Lattice parameter a and longitudinal speed of sound of crystals of space group R3 from calculation

The lattice parameter a and longitudinal speed of sound shown in the table for 10 crystals of space group R3 are not measured but computed, using PBE as implemented in GPAW 26.7.0.

<table>
<tr><th>crystal</th><th>a (Å)</th><th>longitudinal speed of sound (km/s)</th></tr>
<tr><td>Al3InO6</td><td>5.013</td><td>8.4</td></tr>
<tr><td>Mg2ZrHfO6</td><td>5.359</td><td>6.5</td></tr>
<tr><td>AlIn3O6</td><td>5.384</td><td>6.3</td></tr>
<tr><td>MgCdSn2O6</td><td>5.439</td><td>5.8</td></tr>
<tr><td>ZnCdSn2O6</td><td>5.458</td><td>5.2</td></tr>
<tr><td>CaCdSn2O6</td><td>5.537</td><td>5.7</td></tr>
<tr><td>Si5GeSnC5</td><td>5.738</td><td>8.8</td></tr>
<tr><td>AlGaIn2S6</td><td>6.416</td><td>5.3</td></tr>
<tr><td>Ag3SI</td><td>6.967</td><td>2.9</td></tr>
<tr><td>Ba2SrAl3Ge3H3</td><td>7.526</td><td>4.7</td></tr>
</table>

The longitudinal speed of sound ranges from 2.9 km/s for Ag3SI up to 8.8 km/s for Si5GeSnC5, so these two crystals mark the lowest and the highest longitudinal speed of sound in the table. Crystals with a higher longitudinal speed of sound tend to have a smaller lattice parameter a, although this is a tendency rather than a strict rule. A counterexample is provided by Si5GeSnC5, whose longitudinal speed of sound of 8.8 km/s is higher than the 6.3 km/s of AlIn3O6, while its lattice parameter a (5.738 Å) is nevertheless larger than the 5.384 Å of AlIn3O6.